# Computed ionisation energy and minimum direct gap for films with (110) faces

The table lists 9 films with (110) faces with their ionisation energy and minimum direct gap. All values come from PBE calculations run in VASP.

| crystal | crystal structure | film | ionisation energy (eV) | minimum direct gap (eV) |
|---|---|---|---|---|
| CsRbGeF6(110) | F-43m | 9.5 Å | 8.150 | 5.83 |
| LiI(110) | rock salt | 12.8 Å | 5.927 | 3.78 |
| YNbO4(110) | C2/c | 14.4 Å | 5.489 | 3.68 |
| TaBiO4(110) | I4_1/amd | 10.6 Å | 7.361 | 3.06 |
| Ba2S3(110) | I4_1md | 8.6 Å | 4.140 | 2.18 |
| MgZn2O3(110) | Cmc2_1 | 9.7 Å | 5.696 | 1.87 |
| AlAs(110) | zinc blende | 22.3 Å | 5.313 | 1.57 |
| Li3Sb(110) | Fm-3m | 18.5 Å | 3.898 | 0.94 |
| TlAs(110) | – | 9 Å, As at the surface | 4.676 | 0.27 |

Now compare the minimum direct gap with the ionisation energy. Crystals whose minimum direct gap is larger mostly have a higher ionisation energy too. This is a tendency, not a strict rule. Ba2S3(110) and AlAs(110) break the pattern. The minimum direct gap of Ba2S3(110) is larger: 2.18 eV against 1.57 eV. But its ionisation energy is lower: 4.140 eV against 5.313 eV.